Computed density and lattice parameter a for a set of crystals of space group P-4m2 that contain copper

This table summarises the density and lattice parameter a of 11 crystals of space group P-4m2 that contain copper. Each value comes from a PBEsol calculation run in SIESTA.

```
crystal	density (g/cm³)	a (Å)
KTiCuN2	3.81	3.559
CsTiCuN2	5.25	3.592
Ni3Cu7Ag2	9.68	3.634
CuAgCl2	4.76	3.694
Cu7Ag2Pt3	13.03	3.709
Cu7Ag2Pd3	10.36	3.710
TiNbAl4Cu2	5.28	3.772
Cu7Ag2Au3	12.56	3.776
TiNbAl4CuRu	5.78	3.863
Al3CuP2Se2	3.55	3.907
In2Cu2SnSb	7.59	4.531
```

Sorting by lattice parameter a does not bring the density into any recognisable order. A near-identical lattice parameter a, 3.772 Å for TiNbAl4Cu2 and 3.776 Å for Cu7Ag2Au3, does not bring a similar density. The values are 5.28 g/cm³ and 12.56 g/cm³. In2Cu2SnSb tops the table for lattice parameter a with 4.531 Å, while KTiCuN2 comes last with 3.559 Å. The calculations cannot confirm that all of these crystals can be made. Some have so far been described only on paper.